The table lists the density of states near the Fermi level, work function and mean nearest-neighbour distance of 9 films with (110) faces that contain tungsten, calculated with PBE in Quantum ESPRESSO 7.5.

| crystal | crystal structure | film | DOS within 0.2 eV of the Fermi level (states/eV per atom) | work function (eV) | mean nearest-neighbour distance (Å) |
|---|---|---|---|---|---|
| TaW(110) | CsCl type | 9.2 Å | 0.84 | 4.8 | 2.76 |
| Ag2W3(110) | – | 11 Å, Ag at the surface | 0.67 | 4.6 | 2.74 |
| W(110) | – | 11 Å, W at the surface | 0.69 | 4.8 | 2.70 |
| NbW(110) | – | 9 Å, W at the surface | 0.87 | 4.7 | 2.67 |
| WMo3(110) | P4/mmm | 9.0 Å | 0.91 | 4.6 | 2.67 |
| Fe2W3(110) | – | 11 Å, Fe at the surface | 0.87 | 4.2 | 2.56 |
| WSi2(110) | I4/mmm | 4.6 Å | 0.75 | 4.4 | 2.55 |
| NbW6(110) | C2/m | 4.4 Å | 1.06 | 4.5 | 2.53 |
| ReWB(110) | Fmmm | 8.1 Å | 0.73 | 4.4 | 2.27 |

Crystals with a larger mean nearest-neighbour distance mostly have a larger work function as well, though not without exception. The tendency does not hold for Fe2W3(110) and NbW6(110). With 2.56 Å against 2.53 Å, Fe2W3(110) leads in mean nearest-neighbour distance, while its work function of 4.2 eV is smaller than the 4.5 eV of NbW6(110).